**Table of minimum direct gap and ionisation energy for films that contain germanium**

The table below lists the minimum direct gap and ionisation energy of 11 films that contain germanium. All values were calculated with PBE0@PBE in GPAW. The geometries come from a prior relaxation with PBEsol, a method other than the one used for the properties.

| crystal | crystal structure | film | minimum direct gap (eV) | ionisation energy (eV) |
|---|---|---|---|---|
| SiGeO4(010) | Pc | 5.1 Å | 6.94 | 10.1 |
| GeO2(001) | P4_12_12 | 7.2 Å | 4.83 | 9.9 |
| GeSnO4(100) | Cmmm | 12.9 Å | 3.10 | 9.7 |
| Al2Ge2O7(001) | C2/c | 13.7 Å | 6.08 | 9.7 |
| Al4GeO8(001) | C2/m | 7.6 Å | 4.41 | 8.3 |
| ZnGeP2(110) | I-42d | 7.7 Å | 2.46 | 6.1 |
| Si3Ge2(001) | C2/m | 5.3 Å, H-capped | 3.64 | 6.0 |
| Si5Ge(010) | Imm2 | 5.8 Å, H-capped | 2.78 | 5.4 |
| Si3Ge(11-20) | R3m | 7.8 Å, H-capped | 2.47 | 5.4 |
| SiGe(100) | C2/m | 12.8 Å, H-capped | 2.18 | 5.2 |
| Si2Ge3Sn(010) | Imm2 | 18.2 Å, H-capped | 1.74 | 4.8 |

As a rule, where the minimum direct gap is larger, the ionisation energy is higher too. The minimum direct gap of Si5Ge(010) is larger than that of ZnGeP2(110), 2.78 eV compared with 2.46 eV, and still its ionisation energy is lower: 5.4 eV for Si5Ge(010), 6.1 eV for ZnGeP2(110). The minimum direct gap spans from 1.74 eV for Si2Ge3Sn(010) to 6.94 eV for SiGeO4(010). Splitting the table into the 5 crystals that contain oxygen and the rest gives mean minimum direct gap values of 5.07 eV and 2.54 eV.